## Computed values for crystals that contain caesium: Poisson's ratio and band gap

Below are the Poisson's ratio and band gap of 6 crystals that contain caesium. All values come from calculations with PBE in GPAW.

<table>
<tr><th>crystal</th><th>structure</th><th>Poisson's ratio</th><th>band gap (eV)</th></tr>
<tr><td>CsRbSiF6</td><td>F-43m</td><td>0.33</td><td>6.9</td></tr>
<tr><td>CsInI2</td><td>P-3m1</td><td>0.32</td><td>2.3</td></tr>
<tr><td>Cs2SnBr6</td><td>Fm-3m</td><td>0.28</td><td>1.5</td></tr>
<tr><td>CsKTe3</td><td>Cmc2_1</td><td>0.26</td><td>0.4</td></tr>
<tr><td>CsHg2</td><td>cubic Laves</td><td>0.35</td><td>0.0</td></tr>
<tr><td>Cs2WCl6</td><td>Fm-3m</td><td>0.29</td><td>0.0</td></tr>
</table>

In this table, the Poisson's ratio and the band gap show no clear relation to each other.